**Band gap and formation energy of crystals that contain zinc**

We ran optB88-vdW calculations in CP2K for 16 crystals that contain zinc. The table shows the resulting band gap and formation energy.

| crystal | band gap (eV) | formation energy (eV/atom) |
|---|---|---|
| MgZn3Se4 (Pm-3m) | 0.00 | −0.66 |
| Zn2Sn2C3 (R3m) | 0.00 | 0.95 |
| ZnIn4GeN6 (Cm) | 0.00 | −0.11 |
| Zn2Ga2C3 (R3m) | 0.00 | 0.79 |
| KZnBi (P4/nmm) | 0.00 | −0.31 |
| ZnPbSeS (P-6m2) | 0.00 | −0.48 |
| ZnRu2Ge (P4/mmm) | 0.00 | 0.01 |
| ZnTlAsSe (R3m) | 0.00 | −0.20 |
| ZnRu2Sn (P4/mmm) | 0.00 | 0.21 |
| ZrZn2 (cubic Laves) | 0.00 | −0.27 |
| Zn3Cd3Se5S (P3m1) | 0.58 | −0.68 |
| Zn3CdTe4 (P3m1) | 0.67 | −0.44 |
| ZnPbS2 (P3m1) | 0.76 | −0.68 |
| Zn2Cd2SeS3 (Cm) | 0.89 | −0.80 |
| Zn3CdSeS3 (Cm) | 1.30 | −0.85 |
| MgZnSe2 (R3m) | 1.39 | −0.99 |

- As a rule, a higher formation energy comes with a smaller band gap. There may be exceptions.
- Not all crystals follow it. Zn3CdTe4 has a higher formation energy than MgZn3Se4, −0.44 eV/atom versus −0.66 eV/atom. Its band gap, however, is larger: 0.67 eV versus 0.00 eV.
- Zn2Sn2C3 has the highest formation energy in the table, with 0.95 eV/atom. MgZnSe2 has the lowest formation energy, with −0.99 eV/atom.
- Of the crystals listed, 7 contain selenium. Their formation energy averages −0.67 eV/atom, against 0.02 eV/atom for the others.